**Tabulated mean nearest-neighbour distance and surface energy of films with (10-11) faces**

Calculations with PBEsol, carried out in GPAW, provide the mean nearest-neighbour distance and surface energy of the 10 films with (10-11) faces listed below.

| crystal | crystal structure | film | mean nearest-neighbour distance (Å) | surface energy (J/m²) |
|---|---|---|---|---|
| B6As(10-11) | R-3m | 9.7 Å | 1.7684 | 2.8 |
| Sc(10-11) | hcp | 5.0 Å | 3.0188 | 1.3 |
| Lu2O3(10-11) | P-3m1 | 8.1 Å | 2.1880 | 1.1 |
| LaCu2(10-11) | P6/mmm | 10.5 Å | 2.6076 | 1.0 |
| Li3Al2(10-11) | R-3m | 11.1 Å | 2.7257 | 0.9 |
| Li3Ga2(10-11) | R-3m | 10.9 Å | 2.6626 | 0.8 |
| Te(10-11) | P3_121 | 17.9 Å | 2.8253 | 0.6 |
| BaSi2(10-11) | CdI2 type | 11.6 Å | 2.6913 | 0.6 |
| Ba2N(10-11) | R-3m | 10.1 Å | 2.6311 | 0.3 |
| Al2S3(10-11) | R-3c | 7.5 Å | 2.3460 | 0.3 |

The largest mean nearest-neighbour distance in the table belongs to Sc(10-11) (3.0188 Å). The smallest belongs to B6As(10-11) (1.7684 Å). The mean nearest-neighbour distance and the surface energy of these crystals do not appear to be related in any clear way.